Below are volume per atom, band gap and density of 11 crystals that contain yttrium, calculated with LDA using CP2K. Mean atomic mass comes straight from the formula, not from the calculations.

```
crystal,volume per atom (Å³),band gap (eV),density (g/cm³),mean atomic mass (u)
YMg (CsCl type),25.943,0.00,3.62,57
YAlBN3 (P3m1),10.813,1.75,4.32,28
YGeSbS4 (I-4m2),22.019,0.00,4.43,59
YSbO4 (I4_1/amd),14.172,2.41,5.36,46
Y3Sc2AlN6 (P2/m),12.008,0.00,5.39,39
Y6GaPbB2 (P4/mmm),23.385,0.00,5.91,83
Y2AlGaN4 (P2/m),11.292,0.95,6.08,41
Y6ScInN8 (C2/m),13.362,0.38,6.25,50
YGa2InO6 (R3),11.330,2.43,6.44,44
LaYGa2O6 (R32),11.136,3.89,6.91,46
YIn3 (Cu3Au type),22.968,0.00,7.83,108
```

Y2AlGaN4 and LaYGa2O6 have nearly the same volume per atom (11.292 Å³, 11.136 Å³) but clearly different band gap: 0.95 eV vs 3.89 eV. Where the volume per atom is larger, the band gap is mostly smaller.

One exception is YSbO4. Its volume per atom is larger than that of Y3Sc2AlN6 (14.172 Å³ vs 12.008 Å³), but its band gap is larger (2.41 eV vs 0.00 eV). A further case is YGa2InO6, whose volume per atom of 11.330 Å³ is larger than the 10.813 Å³ of YAlBN3, even though its band gap of 2.43 eV is larger than the 1.75 eV of YAlBN3. For the 3 entries that contain oxygen, the band gap averages 2.91 eV. The remaining ones average 0.39 eV.